# Crystals that contain oxygen and their band gaps

Below are 13 crystals that contain oxygen with their band gaps. The values come from calculations with GLLB-SC, run in GPAW. The geometries used here were relaxed with another method, r2SCAN. The mean atomic mass comes from the formula, not from the calculations.

| crystal | structure | mean atomic mass (u) | band gap (eV) |
|---|---|---|---|
| HfSi2O6 | C222 | 37 | 9.3 |
| ZrSi3O8 | P3 | 25 | 8.9 |
| Sr2MgWO6 | Fm-3m | 48 | 5.0 |
| CsO | Immm | 74 | 4.7 |
| YTaO4 | P-4m2 | 56 | 4.7 |
| ZrTiO4 | P2_1 | 34 | 4.7 |
| Si2GeSnO8 | Pm | 31 | 4.6 |
| ZrSnPb2O6 | Amm2 | 72 | 4.2 |
| LiHfTiBiO6 | F-43m | 54 | 3.7 |
| MgGeO2 | Pnma | 32 | 2.3 |
| TaVO5 | Pmm2 | 45 | 2.2 |
| GaAgO2 | R-3m | 52 | 1.6 |
| TaVO5 | P2/m | 45 | 1.5 |

The band gap ranges from 1.5 eV for TaVO5 (P2/m) to 9.3 eV for HfSi2O6. Knowing the band gap does not help to predict the mean atomic mass in this set. The 3 crystals that contain silicon have a mean band gap of 7.6 eV. The others have a mean of 3.5 eV.